Table of density and band gap for crystals of space group Pnma

This table gives calculated density and band gap for 15 crystals of space group Pnma. The method is vdW-DF-C09, and the program is SIESTA.

| crystal | density (g/cm³) | band gap (eV) |
|---|---|---|
| NiGe | 8.139 | 0.00 |
| SrCaSn | 4.043 | 0.25 |
| SrCaGe | 3.735 | 0.43 |
| PbH2 | 7.339 | 0.65 |
| BiSeCl | 6.652 | 1.50 |
| MoO3 | 4.854 | 1.51 |
| BiSCl | 6.152 | 1.61 |
| SnBr2 | 5.248 | 2.24 |
| BaH2 | 4.319 | 2.71 |
| CaH2 | 2.028 | 3.01 |
| PbBr2 | 6.882 | 3.02 |
| SrH2 | 3.437 | 3.05 |
| PbCl2 | 6.082 | 3.67 |
| SrZrO3 | 5.459 | 3.67 |
| PbF2 | 8.700 | 4.08 |

PbF2 has the highest density in the table, 8.700 g/cm³, and CaH2 has the lowest, at 2.028 g/cm³. Knowing the band gap of a crystal here says little about its density. A mean density of 3.269 g/cm³ holds for the 3 crystals that contain calcium, against 6.105 g/cm³ for the rest. Along PbF2 8.700 g/cm³, PbCl2 6.082 g/cm³, PbBr2 6.882 g/cm³, where a single element moves down its group, the density follows no monotonic course. PbBr2 and SrH2 have nearly the same band gap, 3.02 eV and 3.05 eV, but clearly different densities: 6.882 g/cm³ and 3.437 g/cm³.